**Density of states near the Fermi level and volume per atom for a set of crystals of two elements**

Here are 11 crystals of two elements with their density of states near the Fermi level and volume per atom. None of these numbers were measured. They come from r2SCAN calculations run in VASP. The mean atomic mass is bookkeeping. It follows from the formula of each crystal.

| crystal | structure | DOS within 0.2 eV of the Fermi level (states/eV per atom) | volume per atom (Å³) | mean atomic mass (u) |
|---|---|---|---|---|
| V3B4 | Immm | 0.38 | 8.46 | 28 |
| Al9Ni | P-6m2 | 0.36 | 15.18 | 30 |
| NbO2 | fluorite | 1.19 | 10.24 | 42 |
| Fe2Ni | CdI2 type | 0.91 | 11.50 | 57 |
| MnNi3 | I4/mmm | 0.63 | 11.23 | 58 |
| ReB2 | Pmmn | 0.27 | 9.18 | 69 |
| Co2Sn | P6_3/mmc | 1.53 | 13.75 | 79 |
| Si3Pb2 | C2/m | 0.07 | 27.00 | 100 |
| In2Bi | antifluorite | 0.71 | 34.59 | 146 |
| IrRu | WC type | 0.91 | 13.93 | 147 |
| Ta3W2 | Fmmm | 0.85 | 17.13 | 182 |

The volume per atom ranges from 8.46 Å³ for V3B4 up to 34.59 Å³ for In2Bi. The mean atomic mass and the volume per atom tend to rise together. Where the mean atomic mass is higher, the volume per atom is usually larger too. ReB2 and Al9Ni go against the trend. The mean atomic mass is 69 u for ReB2 and 30 u for Al9Ni. But the volume per atom is 9.18 Å³ for ReB2 and 15.18 Å³ for Al9Ni, so it is smaller for ReB2. In2Bi and IrRu have nearly the same mean atomic mass, 146 u and 147 u. Their volume per atom differs clearly, though: 34.59 Å³ against 13.93 Å³.